Crystals of space group P3m1 that contain nitrogen, density and volume per atom

The table holds 10 crystals of space group P3m1 that contain nitrogen with their density and volume per atom, all calculated with PET-MAD-S 1.6+D3(BJ) using UPET.

| crystal | density (g/cm³) | volume per atom (Å³) |
|---|---|---|
| GaIn3N4 | 6.789 | 14.38 |
| GaInN2 | 6.625 | 13.32 |
| AlGa2In3N6 | 6.258 | 13.16 |
| YGa3In2N6 | 6.156 | 13.75 |
| AlGaIn2N4 | 6.084 | 13.05 |
| ZnGeN2 | 6.048 | 11.40 |
| Al2GaIn3N6 | 5.898 | 12.95 |
| InB2N3 | 5.669 | 8.71 |
| InAlN2 | 5.526 | 12.76 |
| Al2InN3 | 4.879 | 11.96 |

Crystals with a larger volume per atom mostly have a higher density as well, though not in every case. I note InAlN2 as an exception. Against ZnGeN2, it has the larger volume per atom (12.76 Å³ against 11.40 Å³), while its density is lower (5.526 g/cm³ against 6.048 g/cm³). Reminder for myself: mean atomic mass (u) divided by volume per atom (Å³), times 1.6605, is the density in g/cm³.